The following table gives minimum direct gap and mean nearest-neighbour distance for 11 crystals that contain lead, as calculated by the unnamed code at the PBEsol level.

<table>
<tr><th>crystal</th><th>minimum direct gap (eV)</th><th>mean nearest-neighbour distance (Å)</th></tr>
<tr><td>MgTi2PbO6 (Pmm2)</td><td>2.85</td><td>1.925</td></tr>
<tr><td>Rb2PbO2 (P2_12_12_1)</td><td>2.47</td><td>2.400</td></tr>
<tr><td>ZrSnPb2O6 (Pmm2)</td><td>2.39</td><td>2.126</td></tr>
<tr><td>LuNbPb2O6 (Fm-3m)</td><td>2.35</td><td>2.182</td></tr>
<tr><td>SiPbO4 (I-4)</td><td>2.34</td><td>1.710</td></tr>
<tr><td>Nb6PbO16 (Amm2)</td><td>2.31</td><td>1.965</td></tr>
<tr><td>TlPbI3 (Cmcm)</td><td>1.95</td><td>3.233</td></tr>
<tr><td>Si3Ge2PbN8 (Pm)</td><td>1.36</td><td>1.794</td></tr>
<tr><td>HgPb5S6 (P-6m2)</td><td>1.29</td><td>2.771</td></tr>
<tr><td>Sc2ZrPbO6 (P4/mmm)</td><td>1.13</td><td>2.126</td></tr>
<tr><td>Si4PbC5 (I-4m2)</td><td>0.78</td><td>1.932</td></tr>
</table>

The largest mean nearest-neighbour distance in the table is that of TlPbI3 (3.233 Å), the smallest that of SiPbO4 (1.710 Å). Minimum direct gap and mean nearest-neighbour distance show no clear relation in this table.